Crystals that contain indium: volume per atom, maximum zone-centre phonon frequency without LO shift, density and minimum optical phonon frequency

Listed below are 9 crystals that contain indium together with their volume per atom, maximum zone-centre phonon frequency without LO shift, density and minimum optical phonon frequency, each obtained from a SevenNet-l3i5+D3(BJ) calculation in SevenNet.

| crystal | structure | volume per atom (Å³) | max. phonon at Γ, no LO shift (cm⁻¹) | density (g/cm³) | min. optical phonon at Γ (cm⁻¹) |
|---|---|---|---|---|---|
| Sc4InN5 | R-3m | 11.513 | 689.0 | 5.3 | 98.65 |
| Mg2In2O5 | C2/m | 11.991 | 669.4 | 5.5 | 76.07 |
| Al3In2As5 | C2 | 25.035 | 345.7 | 4.5 | 66.38 |
| CaIn2Te4 | I-4 | 34.337 | 174.1 | 5.4 | 41.59 |
| In5AsP4 | R3m | 26.164 | 344.7 | 4.9 | 40.65 |
| Ga3In3Se4S2 | Cm | 25.960 | 289.4 | 5.0 | 36.21 |
| InSe | P-6m2 | 29.774 | 212.7 | 5.4 | 17.14 |
| In4Te2SeS | P3m1 | 31.944 | 231.4 | 5.4 | 16.40 |
| ScAl2InN4 | P4mm | 10.319 | 795.0 | 5.4 | -175.06 |

The highest minimum optical phonon frequency in the table belongs to Sc4InN5 (98.65 cm⁻¹). The lowest minimum optical phonon frequency belongs to ScAl2InN4 (-175.06 cm⁻¹). Within this set, knowing the maximum zone-centre phonon frequency without LO shift of a crystal says little about its minimum optical phonon frequency.

A negative value in the table below should be read as an imaginary frequency, and it shows that the structure is not stable as it stands.